## Computed band gap, effective hole mass and effective electron mass for a set of crystals that contain silicon

We calculated the band gap, effective hole mass and effective electron mass of 13 crystals that contain silicon with PBEsol, using VASP, and collect the results in the table below.

| crystal | structure | band gap (eV) | hole mass (mₑ) | electron mass (mₑ) |
|---|---|---|---|---|
| SiCO4 | P6_3 | 6.1 | 1.553 | 0.59 |
| SiGeO4 | P6_3 | 4.3 | 2.148 | 0.55 |
| CaCdSi2O6 | C2/c | 3.5 | 2.183 | 0.42 |
| Sr2CdSi2O7 | P-42_1m | 3.4 | 2.583 | 0.44 |
| HfSi3O8 | Cmmm | 3.3 | 1.642 | 0.75 |
| Lu2CdSiO6 | R-3 | 3.1 | 1.981 | 0.38 |
| ZrSiN2O | Cm | 2.8 | 1.427 | 1.17 |
| Mg2ZnAl2Si3N8 | Pm | 2.1 | 0.975 | 0.37 |
| Hf2SiSnO8 | Immm | 2.0 | 1.575 | 0.39 |
| ZrSi3C4 | Amm2 | 0.8 | 1.252 | 0.46 |
| Si2SnPbO8 | Pm | 0.8 | 2.755 | 0.29 |
| CdAg2SiSe4 | I-4 | 0.6 | 0.804 | 0.08 |
| CaAgAuSiS4 | C2 | 0.5 | 0.366 | 0.30 |

For the majority of entries, a crystal whose band gap is larger than that of another also has a larger effective electron mass. For CaCdSi2O6 and ZrSiN2O the trend is reversed: CaCdSi2O6 has the larger band gap of the two (3.5 eV against 2.8 eV), while its effective electron mass is smaller (0.42 mₑ against 1.17 mₑ). Of all entries, the effective electron mass is largest for ZrSiN2O, at 1.17 mₑ, and smallest for CdAg2SiSe4, at 0.08 mₑ. The 9 crystals that contain oxygen have a mean effective electron mass of 0.55 mₑ, compared with 0.30 mₑ for the remaining crystals.